Density and lattice parameter a of crystals of space group Fm-3m that contain boron

The table below holds 7 crystals of space group Fm-3m that contain boron. Its columns give the density and lattice parameter a. The values come from calculations with PET-OMat-S in UPET.

<table>
<tr><th>crystal</th><th>density (g/cm³)</th><th>a (Å)</th></tr>
<tr><td>ScB12</td><td>2.86</td><td>7.4054</td></tr>
<tr><td>YB12</td><td>3.46</td><td>7.4898</td></tr>
<tr><td>ZrB12</td><td>3.62</td><td>7.4039</td></tr>
<tr><td>Sc6TlSnB2</td><td>5.00</td><td>9.3428</td></tr>
<tr><td>LaGdB12</td><td>5.01</td><td>8.2672</td></tr>
<tr><td>ThB12</td><td>5.48</td><td>7.5949</td></tr>
<tr><td>Ni20Sn3B6</td><td>8.72</td><td>10.6709</td></tr>
</table>

Crystals with a larger lattice parameter a mostly have a higher density as well. This is a tendency, not a strict rule. Compare Sc6TlSnB2 with ThB12. The lattice parameter a of Sc6TlSnB2 is larger, 9.3428 Å against 7.5949 Å. But the density of Sc6TlSnB2 is lower, 5.00 g/cm³ against 5.48 g/cm³. Of all crystals in the table, Ni20Sn3B6 has the largest lattice parameter a, at 10.6709 Å. The smallest lattice parameter a belongs to ZrB12, at 7.4039 Å.